### Density of states near the Fermi level and change in volume per atom across a set of boron-doped crystals

Using r2SCAN in the unnamed code, density of states near the Fermi level and change in volume per atom were calculated for 16 boron-doped crystals, and the table gives the results.

```
crystal     crystal structure                                                            defect  DOS within 0.4 eV of the Fermi level (states/eV per atom)  change in volume (%)
Si9C                      R3m                                         B-doped, cell of 40 atoms                                                      0.083                  0.31
Zr2Ta5C7                 R-3m                                         B-doped, cell of 42 atoms                                                      0.270                  0.38
Si2GeC                   P3m1                                         B-doped, cell of 36 atoms                                                      0.117                  0.59
NbMo3C2N2                P3m1                                         B-doped, cell of 32 atoms                                                      0.294                  0.59
CrMoCN                  P-6m2                                         B-doped, cell of 32 atoms                                                      0.395                  0.60
Zr2CN                    Pmmm  B-doped, +3% biaxial strain in the (100) plane, cell of 32 atoms                                                      0.206                  0.63
TaNbCN                   Pmm2                                         B-doped, cell of 32 atoms                                                      0.539                  0.73
ZrHfC2                   R-3m                                         B-doped, cell of 28 atoms                                                      0.163                  0.73
Hf2Ta3NbC6                 Pm                                         B-doped, cell of 24 atoms                                                      0.260                  0.76
Zr3CN2                   C2/m                                         B-doped, cell of 24 atoms                                                      0.263                  0.99
HfTi2CN2               I4/mmm                                         B-doped, cell of 30 atoms                                                      0.314                  1.15
ZrTiN2                   R-3m                                         B-doped, cell of 32 atoms                                                      0.348                  1.19
ZrHfTiN3                 Imm2                                         B-doped, cell of 30 atoms                                                      0.358                  1.25
Ti8C5                    R-3m                                         B-doped, cell of 26 atoms                                                      0.494                  1.28
Ti2N                 I4_1/amd                                         B-doped, cell of 30 atoms                                                      0.478                  1.46
La3GaO                  Pm-3m                                         B-doped, cell of 40 atoms                                                      0.608                  2.53
```

With 2.53 %, B-doped La3GaO has the largest change in volume per atom in the table, while B-doped Si9C has the smallest, 0.31 %. The change in volume per atom and the density of states near the Fermi level tend to rise together: a crystal whose change in volume per atom is larger usually has a higher density of states near the Fermi level. Against the trend, the density of states near the Fermi level of B-doped Zr3CN2 (0.263 states/eV per atom) is lower than that of B-doped CrMoCN (0.395 states/eV per atom), even though the change in volume per atom of B-doped Zr3CN2 is larger, 0.99 % against 0.60 %. B-doped ZrTiN2 and B-doped TaNbCN also go against the tendency. The change in volume per atom of B-doped ZrTiN2 is larger, 1.19 % compared with 0.73 %, but the density of states near the Fermi level of B-doped ZrTiN2 is lower, 0.348 states/eV per atom compared with 0.539 states/eV per atom. Taking the 12 crystals that contain carbon as one group, their mean change in volume per atom is 0.73 %, against 1.61 % for the rest.